Listed here are the density and mean nearest-neighbour distance of 10 crystals of space group I4/mmm that contain indium. All values were obtained from LDA calculations run in CP2K.

```
crystal   density (g/cm³)  mean nearest-neighbour distance (Å)
CaIn                  4.9                                3.204
Sc3InN4               5.6                                2.209
Al2InN3               6.0                                2.003
Sc2InN3               6.0                                2.195
YSc2InN4              6.0                                2.285
TiIn2                 7.7                                2.901
In                    7.7                                3.222
Ga2InN3               7.8                                2.071
In2AgSn2              8.2                                3.086
Cr2In                 8.8                                2.490
```

When density is compared with mean nearest-neighbour distance, no clear pattern is found for these crystals. In terms of mean nearest-neighbour distance, In comes out on top with 3.222 Å, and Al2InN3 at the bottom with 2.003 Å. Although the density is nearly equal for In (7.7 g/cm³) and Ga2InN3 (7.8 g/cm³), their mean nearest-neighbour distance differs clearly: 3.222 Å against 2.071 Å.